# Formation energy and mean nearest-neighbour distance of crystals of three elements

We report the formation energy and mean nearest-neighbour distance of 10 crystals of three elements. The values were obtained from PBE calculations in GPAW.

\begin{tabular}{lrr}
\hline
crystal & formation energy (eV/atom) & mean nearest-neighbour distance (Å) \\
\hline
SiGeO4 (I4\_1md) & -2.0402 & 1.8050 \\
ZnCo3F8 (P2/m) & -1.8422 & 2.0363 \\
CoNiSi4 (P4/nmm) & -0.4281 & 2.3179 \\
MgSiP2 (Pna2\_1) & -0.4456 & 2.3282 \\
NbFeSb (half-Heusler) & -0.3586 & 2.5776 \\
TaWSi4 (P4/mmm) & -0.3714 & 2.6505 \\
In3SbAs2 (P3m1) & -0.1912 & 2.6996 \\
CuAuSn2 (C2/m) & -0.1158 & 2.7273 \\
BaSrPt10 (P6/mmm) & -0.4879 & 2.7919 \\
GeSn2Se3 (P-3m1) & -0.3534 & 2.9368 \\
\hline
\end{tabular}

CuAuSn2 shows the highest formation energy, -0.1158 eV/atom. At the other end, SiGeO4 has the lowest formation energy, -2.0402 eV/atom. A larger mean nearest-neighbour distance generally goes with a higher formation energy, although not in every case. BaSrPt10 and NbFeSb run against this tendency. BaSrPt10 has the larger mean nearest-neighbour distance of the two (2.7919 Å against 2.5776 Å), yet its formation energy is lower (-0.4879 eV/atom against -0.3586 eV/atom). Another counterexample is GeSn2Se3. Although its mean nearest-neighbour distance (2.9368 Å) is larger than that of CuAuSn2 (2.7273 Å), its formation energy (-0.3534 eV/atom) is lower than that of CuAuSn2 (-0.1158 eV/atom).